Bismuth-doped crystals that contain oxygen and their gap between filled and empty levels and distance to the site's neighbours

Listed here are 8 bismuth-doped crystals that contain oxygen with their gap between filled and empty levels and distance to the site's neighbours, each obtained from an r2SCAN+rVV10 calculation in the unnamed code.

| crystal | crystal structure | defect | gap between filled and empty levels (eV) | mean distance to neighbours (Å) |
|---|---|---|---|---|
| ZnO | wurtzite | Bi-doped, cell of 48 atoms | 0.000 | 2.23 |
| MnAl2O4 | spinel | Bi-doped, cell of 56 atoms | 0.000 | 2.20 |
| CuSiO3 | Pmma | Bi-doped, cell of 30 atoms | 0.225 | 2.08 |
| SrTiO3 | R3m | Bi-doped, cell of 35 atoms | 0.400 | 2.14 |
| MgVO3 | Cmcm | Bi-doped, cell of 40 atoms | 0.718 | 2.09 |
| BaZr2SnO6 | Pmm2 | Bi-doped, cell of 40 atoms | 0.737 | 2.47 |
| SiO2 | I-42d | Bi-doped, cell of 48 atoms | 0.811 | 2.10 |
| In2Si2O7 | C2/m | Bi-doped, cell of 33 atoms | 3.561 | 2.37 |

The 3 crystals that contain silicon have a mean gap between filled and empty levels of 1.532 eV, and the others one of 0.371 eV. Across these crystals, gap between filled and empty levels does not follow distance to the site's neighbours in any obvious way.